Calculated mean nearest-neighbour distance and density of crystals of space group Pmmm that contain platinum

The table below lists the mean nearest-neighbour distance and density of 17 crystals of space group Pmmm that contain platinum, all of which were calculated with SevenNet-l3i5 in SevenNet.

| crystal | mean nearest-neighbour distance (Å) | density (g/cm³) |
|---|---|---|
| NiPtS2 | 2.2328 | 7.56 |
| Al7Co4Pt | 2.4220 | 5.69 |
| Fe2CoPt | 2.4876 | 12.21 |
| Co3Ni7PdPt | 2.4878 | 10.46 |
| Mn3Ni7PdPt | 2.5071 | 9.98 |
| AlCo2Pt | 2.5155 | 11.07 |
| In2Pt10SeC | 2.5167 | 16.65 |
| NiPd2Pt2Ge | 2.5189 | 12.24 |
| CoNiCuPt | 2.5766 | 12.58 |
| TiCoCuPt | 2.5897 | 11.36 |
| MnFeNiPt | 2.5994 | 11.94 |
| CoCuPt2 | 2.6391 | 15.80 |
| NiCuAgPt | 2.6421 | 12.51 |
| CoNiPt2 | 2.6513 | 15.69 |
| GaCuAgPt | 2.6568 | 12.10 |
| FeNiPdPt | 2.6580 | 12.58 |
| Pd3Pt3Si2 | 2.7229 | 13.51 |

In most cases, the crystals with a higher density are also the ones whose mean nearest-neighbour distance is larger, so the two properties tend to rise together. An example that breaks the trend is In2Pt10SeC, whose density of 16.65 g/cm³ is higher than the 12.10 g/cm³ of GaCuAgPt, but whose mean nearest-neighbour distance of 2.5167 Å is smaller than the 2.6568 Å of GaCuAgPt. At 2.7229 Å, the mean nearest-neighbour distance of Pd3Pt3Si2 is the largest in the table, whereas NiPtS2 has the smallest mean nearest-neighbour distance, with 2.2328 Å.

This type of calculation does not reveal whether each of these crystals can be made, and some of them have only been proposed on paper.